Computed volume per atom and lattice parameter b for crystals of space group Cm that contain carbon

The table lists volume per atom and lattice parameter b for 12 crystals of space group Cm that contain carbon. All values were calculated with optB88-vdW in CP2K.

```
crystal     volume per atom (Å³)  b (Å)
TaNbCN                    11.295  3.010
Si4SnC5                   11.509  3.187
Si5C3                     12.516  3.227
TaSi2C3                   12.543  2.632
Si4GeSnC4                 13.384  3.285
Si2GeC3                   13.433  2.607
Si2GeSnC2                 15.667  3.515
Si4Ge2SnC3                15.682  3.482
Si4Ge4SnC                 20.549  3.876
Sn5C3                     21.646  3.690
GeSn2C                    23.052  4.005
LaYC2I2                   26.918  4.028
```

Where the lattice parameter b is larger, the volume per atom is mostly larger as well. This does not hold for Si4SnC5 and Si2GeC3. Si4SnC5 has the larger lattice parameter b of the two, 3.187 Å against 2.607 Å. Its volume per atom of 11.509 Å³ is smaller than the 13.433 Å³ of Si2GeC3. Of these crystals, 7 contain tin. Their mean lattice parameter b is 3.577 Å, against 3.101 Å for the others. LaYC2I2 has the largest lattice parameter b in the table, 4.028 Å. Si2GeC3 has the smallest lattice parameter b, 2.607 Å.